**Ionisation energy, electron affinity and mean nearest-neighbour distance of films with (010) faces**

The table lists 19 films with (010) faces. For each one it gives the ionisation energy, electron affinity and mean nearest-neighbour distance. All values were calculated with r2SCAN in the unnamed plane-wave code.

```
crystal           crystal structure    film  ionisation energy (eV)  electron affinity (eV)  mean nearest-neighbour distance (Å)
SnSiO4(010)                    Cmmm  12.7 Å                     7.6                    5.31                                1.842
MgZn2CdO4(010)                 Amm2   8.0 Å                     5.1                    5.04                                1.834
TaVO5(010)                   P2_1/m   3.7 Å                     7.2                    4.94                                1.749
Cu2SnTe3(010)                  Imm2   6.4 Å                     4.8                    4.73                                2.558
AlGaIn2P4(010)                   Cm  10.1 Å                     5.6                    4.20                                2.396
Ge2BiSbTe5(010)                  Cm  12.1 Å                     4.7                    3.96                                2.789
MgVO3(010)                     Cmcm  20.3 Å                     5.2                    3.76                                1.819
Mg2Zn4Te3S3(010)                 Cm   6.2 Å                     6.1                    3.18                                2.373
Lu2YN3(010)                    Immm   7.2 Å                     3.2                    2.66                                2.325
BaSrZn2S2O2(010)               Amm2   5.8 Å                     4.9                    2.49                                2.193
Mg2SnS3(010)                   Immm  11.0 Å                     4.6                    2.43                                2.577
SrZnO2(010)                    Pnma   8.3 Å                     4.3                    2.27                                2.024
LaTaO4(010)                    P2/c   5.7 Å                     7.1                    2.20                                1.962
YCN(010)                       C2/m   5.6 Å                     2.6                    2.13                                1.665
K4HfCS6(010)                   Imm2   5.7 Å                     4.2                    1.98                                2.381
Mg4ZnO5(010)                   Immm   4.2 Å                     5.2                    1.93                                2.099
La3LuO6(010)                     Cm   3.8 Å                     4.3                    1.13                                2.205
Li2O(010)                      Pnma   4.6 Å                     4.0                    1.09                                1.817
CaO2(010)                      C2/c   8.9 Å                     3.6                    1.05                                1.762
```

The mean nearest-neighbour distance is largest for Ge2BiSbTe5(010) (2.789 Å) and smallest for YCN(010) (1.665 Å). Electron affinity and mean nearest-neighbour distance seem unrelated in this set of crystals. Neither follows the other in a clear way.